# Calculated band gap on the k-point mesh, formation energy and maximum atomic spin moment of crystals that contain nickel

Using VASP at the PBE+U level, I obtained the band gap on the k-point mesh, formation energy and maximum atomic spin moment for 17 crystals that contain nickel, as tabulated below. Zero stands for any gap under 0.1 eV.

```
crystal,gap on the k-point mesh (eV),formation energy (eV/atom),max. spin moment of an atom (μB)
EuGaNi2 (Pnma),0.0,-0.28,6.72
NiAg3O3 (P4_2/mnm),0.0,-0.41,0.00
SrCaNi4O8 (Pmmn),0.0,-1.65,1.49
Rb2NiSn2O6 (C222_1),1.5,-1.73,1.78
Ba4Ni6SO16 (Fmm2),1.7,-1.78,2.04
V3Ni2SbO8 (C2),0.9,-1.89,1.89
Mn8Zn3NiO16 (P-4m2),0.2,-1.89,3.86
RbNiRe2O8 (P-3),0.0,-1.98,1.72
MgVNiO4 (Cmcm),1.4,-2.18,1.79
Ni3MoF12 (I4/mmm),0.0,-2.28,1.85
CsCdNiF6 (Imma),2.0,-2.42,2.31
CsNa2NiF5 (P4/mbm),2.9,-2.55,1.78
CaAl3NiO7 (Cmme),1.3,-2.72,2.14
K2Ta4Ni2O13 (C2/m),3.1,-2.82,1.80
La8CoNi3O17 (C2),0.3,-3.01,1.70
NaBe3NiF9 (P-6c2),6.3,-3.23,1.85
LiHf2NiF11 (C2/m),6.2,-3.71,1.86
```

A larger band gap on the k-point mesh mostly goes along with a lower formation energy in this set. Compare Rb2NiSn2O6 and Ni3MoF12. The band gap on the k-point mesh of Rb2NiSn2O6 is larger (1.5 eV against 0.0 eV), but its formation energy is higher (−1.73 eV/atom against −2.28 eV/atom), contrary to the tendency. The 5 crystals that contain fluorine have a mean formation energy of −2.84 eV/atom, against −1.86 eV/atom for the rest. At the upper end of the formation energy values lies EuGaNi2 with −0.28 eV/atom. At the lower end lies LiHf2NiF11 with −3.71 eV/atom.